A look at mean nearest-neighbour distance and Debye temperature in crystals of space group P4/mmm that contain oxygen

Here are 10 crystals of space group P4/mmm that contain oxygen, each with its mean nearest-neighbour distance and Debye temperature. The numbers come from calculations with PET-MAD-S 1.6, run in UPET.

| crystal | mean nearest-neighbour distance (Å) | elastic Debye temperature (K) |
|---|---|---|
| MoTeO6 | 1.892 | 711.58 |
| CrWO6 | 1.830 | 679.20 |
| Na2TiWO6 | 2.022 | 635.96 |
| WMoO6 | 1.893 | 625.49 |
| ReWO6 | 1.873 | 582.90 |
| K2TaBiO6 | 2.182 | 546.45 |
| MgCdO2 | 2.255 | 513.18 |
| Sr2LuVO6 | 2.113 | 506.53 |
| Ni2SO | 2.186 | 439.00 |
| VInPb2O6 | 2.101 | 328.04 |

Crystals with a larger mean nearest-neighbour distance tend to have a lower Debye temperature. MgCdO2 and VInPb2O6 break the pattern. The mean nearest-neighbour distance of MgCdO2, 2.255 Å, is larger than the 2.101 Å of VInPb2O6. Even so, its Debye temperature is higher: 513.18 K against 328.04 K. Of all the crystals here, MgCdO2 has the largest mean nearest-neighbour distance, at 2.255 Å. CrWO6 has the smallest, at 1.830 Å. By mean nearest-neighbour distance, Sr2LuVO6 and VInPb2O6 are close to twins, at 2.113 Å and 2.101 Å. By Debye temperature, they are clearly apart, at 506.53 K and 328.04 K.